We tabulate the density, maximum zone-centre phonon frequency without LO shift, formation energy and shear modulus for 17 crystals that contain selenium. Every entry was calculated. The method is PBE+D3(BJ), and the program is GPAW.

| crystal | structure | density (g/cm³) | max. phonon at Γ, no LO shift (cm⁻¹) | formation energy (eV/atom) | shear modulus (GPa) |
|---|---|---|---|---|---|
| Al4Te2SeS | P3m1 | 3.7 | 457 | -0.4804 | 17.3 |
| WSeS | P-6m2 | 8.8 | 426 | -0.7521 | 48.0 |
| ReSeS | P-3m1 | 9.2 | 374 | -0.2713 | 30.3 |
| HfSiSe | P4/nmm | 8.9 | 342 | -1.0971 | 84.5 |
| ZrHf3Se2S6 | Pm | 6.1 | 329 | -1.6088 | 27.8 |
| HfPtSe2S2 | Pm | 7.9 | 327 | -0.8908 | 25.0 |
| W3MoTe2Se6 | Pmm2 | 9.1 | 316 | -0.4597 | 42.9 |
| GaSe | P-6m2 | 5.0 | 310 | -0.5662 | 19.6 |
| SnSeS | P2/m | 5.3 | 304 | -0.4597 | 21.7 |
| Ga2TeSe | P-3m1 | 5.3 | 294 | -0.4153 | 18.2 |
| GeSnSe4 | P-3m1 | 6.0 | 276 | -0.2522 | 18.7 |
| TiSnSe4 | P3m1 | 5.7 | 271 | -0.7003 | 19.1 |
| GaInTeSe | P-3m1 | 5.5 | 251 | -0.3485 | 15.6 |
| SnSe2 | CdI2 type | 6.0 | 241 | -0.3753 | 20.1 |
| Sb2Se3 | R-3m | 6.1 | 206 | -0.2715 | 26.8 |
| BiSbSe3 | R3m | 7.0 | 193 | -0.3290 | 25.6 |
| Bi2Se3 | R-3m | 7.7 | 179 | -0.3953 | 24.6 |

The highest shear modulus belongs to HfSiSe, with 84.5 GPa. The lowest belongs to GaInTeSe, with 15.6 GPa. The density mostly grows with the shear modulus. A few crystals may break this pattern. SnSeS and GeSnSe4 go against this tendency. SnSeS has the higher shear modulus, 21.7 GPa against 18.7 GPa. Yet its density is lower, 5.3 g/cm³ against 6.0 g/cm³. The mean shear modulus is 45.8 GPa for the 3 crystals that contain hafnium. It is 24.9 GPa for the others.